Summary of band gap and effective hole mass in crystals that contain platinum

Using GPAW with GLLB-SC, we computed the band gap and effective hole mass of 9 crystals that contain platinum. The table summarizes the results. All crystal structures used here come from an earlier relaxation with rev-vdW-DF2. Unlike the other columns, the mean atomic mass follows directly from the formula.

```
crystal    structure  band gap (eV)  mean atomic mass (u)  hole mass (mₑ)
ZrPtS4         P-3m1          1.022                  69.1           0.901
PtSnS4         P-3m1          1.229                  73.7           1.448
PtSn2SeS5       P3m1          1.131                  74.6           1.528
ZrPtSe2S2         Pm          0.663                  84.7           0.613
PdPtSe2S2         Pc          0.609                  87.3           0.696
PtAsF           P3m1          0.925                  96.3           0.478
PtSnSe3S          Pm          0.413                  97.1           0.300
PtSnSe3S        C2/m          0.583                  97.1           0.343
PtSn3Se8        C2/m          0.830                  98.6           0.307
```

The largest band gap in the table belongs to PtSnS4 (1.229 eV), the smallest to PtSnSe3S (Pm) (0.413 eV). On the whole, entries whose effective hole mass is larger also show a larger band gap. PdPtSe2S2 runs against this trend: its effective hole mass is larger than that of PtAsF (0.696 mₑ against 0.478 mₑ), yet its band gap, at 0.609 eV, is smaller than the 0.925 eV of PtAsF. The 6 crystals that contain selenium have a mean band gap of 0.705 eV, the others 1.059 eV.